### Work function and density of states near the Fermi level across films with (100) faces

Take 9 films with (100) faces. Their work function and density of states near the Fermi level were worked out with rev-vdW-DF2 in CP2K 2026.2, and that is what the table shows. The starting point is a set of structures relaxed with r2SCAN, a different method from the one behind these results.

```
crystal          crystal structure    film  work function (eV)  DOS within 0.2 eV of the Fermi level (states/eV per atom)
TaWMo(100)                    Fmm2   4.8 Å                 4.2                                                        1.4
Al4CuRu(100)                  I422  11.9 Å                 4.3                                                        0.5
LaPd2Sb2(100)               P4/nmm   4.6 Å                 4.3                                                        0.6
YRh2Ge2(100)                I4/mmm   8.2 Å                 4.3                                                        0.6
WMo5(100)                     C2/m   3.8 Å                 4.4                                                        1.3
TiTaSi2Ge2(100)                 C2   6.4 Å                 4.5                                                        0.5
Ag2Mo3(100)                   C2/m   6.8 Å                 4.7                                                        1.1
Rh2Ru5(100)                   C2/m   8.8 Å                 5.1                                                        1.3
RhW(100)                      Pmma   8.8 Å                 5.2                                                        0.8
```

If you split the table, the 3 crystals that contain molybdenum come to a mean density of states near the Fermi level of 1.3 states/eV per atom, and the rest to 0.7 states/eV per atom. If you try to line up the densities of states near the Fermi level against the work functions, no clear pattern comes out for these crystals.